**A table of crystals that contain neodymium with their net spin moment per atom and density of states near the Fermi level**

The values in the table were not taken from experiment but calculated with r2SCAN in VASP 6.6.1: they gave the net spin moment per atom and density of states near the Fermi level of 9 crystals that contain neodymium. All crystal structures had been relaxed beforehand with PBEsol. The mean atomic mass in the table was not a result of the calculations but followed directly from the formula.

\begin{tabular}{lrrrr}
\hline
crystal & structure & net moment per atom (μB) & mean atomic mass (u) & DOS within 0.2 eV of the Fermi level (states/eV per atom) \\
\hline
NdIr3B2 & P6/mmm & 0.6 & 124 & 0.177 \\
NdPt3 & Cu3Au type & 0.7 & 182 & 2.049 \\
CsNdTe2 & R-3m & 0.7 & 133 & 1.228 \\
NdAl2Ni & Cmcm & 0.9 & 64 & 0.598 \\
NdAgSn & P6\_3mc & 1.1 & 124 & 1.880 \\
Nd2NiSi3 & P-6m2 & 1.1 & 72 & 0.735 \\
NdFeAsO & P4/nmm & 1.2 & 73 & 1.614 \\
NdFeS3 & cubic perovskite & 1.3 & 59 & 1.756 \\
NdMn2Si2 & I4/mmm & 1.5 & 62 & 0.626 \\
\hline
\end{tabular}

At one end of the range stood NdMn2Si2, with a net spin moment per atom of 1.5 μB, the largest net spin moment per atom in the table. At the other end stood NdIr3B2, with 0.6 μB. Crystals with a higher mean atomic mass mostly had a smaller net spin moment per atom, though the tendency was not strict. One exception was NdFeAsO. Its mean atomic mass of 73 u was higher than the 64 u of NdAl2Ni, but its net spin moment per atom of 1.2 μB was larger than the 0.9 μB of NdAl2Ni.